## Table of minimum direct gap and effective electron mass for crystals of four elements

This page lists the minimum direct gap and effective electron mass of 8 crystals of four elements. I calculated all values with optB86b-vdW in VASP 6.6.1. The crystal structures were relaxed with PBEsol before these calculations.

| crystal | structure | minimum direct gap (eV) | electron mass (mₑ) |
|---|---|---|---|
| CaTi2PbO6 | R3m | 2.5 | 1.14 |
| Ba2SiGeF12 | C2/m | 6.2 | 0.95 |
| HfSi4GeN8 | Pm | 2.9 | 0.95 |
| SiGeSeS3 | P1 | 2.1 | 0.71 |
| TiSnPb2O6 | Amm2 | 2.3 | 0.36 |
| Ca3BPO3 | P6_3/mmc | 2.6 | 0.32 |
| Mg3Cd4Te6Se | Cm | 1.2 | 0.12 |
| Zn2Cd2Te3Se | C2 | 0.8 | 0.07 |

I see a general tendency for a larger minimum direct gap to go with a larger effective electron mass. Ca3BPO3 does not fit the trend. Compared with SiGeSeS3, its minimum direct gap is larger (2.6 eV against 2.1 eV), while its effective electron mass is smaller (0.32 mₑ against 0.71 mₑ).

Keep in mind that some of these crystals exist only on paper. Whether all of them can be made is not something these calculations show.